### Mean nearest-neighbour distance, work function and energy above the bulk of sheets that contain selenium

I calculated the mean nearest-neighbour distance, work function and energy above the bulk of 10 sheets that contain selenium with PBE+D3(BJ), using VASP, and collect the results in the table below.

```
crystal             form  mean nearest-neighbour distance (Å)  work function (eV)  energy above the bulk (J/m²)
HfTaSe4         3 layers                               2.6138                4.84                         0.559
VSe2            3 layers                               2.4688                5.02                         0.614
CoSe            2 layers                               2.3042                4.24                         0.709
VPt3Se8         2 layers                               2.5016                5.19                         0.711
TiSe2           5 layers                               2.5424                5.32                         0.611
ReMoSe4     single layer                               2.5180                4.32                         0.587
NbSbSe4     single layer                               2.6270                5.25                         0.452
TiSn2Se2S4  single layer                               2.5346                5.74                         0.375
ZrHfTi2Se8      2 layers                               2.5853                5.34                         0.517
Zr2TiSe5S       2 layers                               2.5742                5.38                         0.487
```

I observe a general tendency for the energy above the bulk to be lower in crystals whose mean nearest-neighbour distance is larger, with some exceptions. An exception is HfTaSe4: its mean nearest-neighbour distance of 2.6138 Å is larger than that of TiSn2Se2S4 (2.5346 Å), but its energy above the bulk is higher, 0.559 J/m² compared with 0.375 J/m². Although the mean nearest-neighbour distance is almost equal for TiSe2 (2.5424 Å) and TiSn2Se2S4 (2.5346 Å), the energy above the bulk is 0.611 J/m² for the former and 0.375 J/m² for the latter. At 2.6270 Å, the mean nearest-neighbour distance of NbSbSe4 is the largest in the table. The smallest mean nearest-neighbour distance, 2.3042 Å, belongs to CoSe.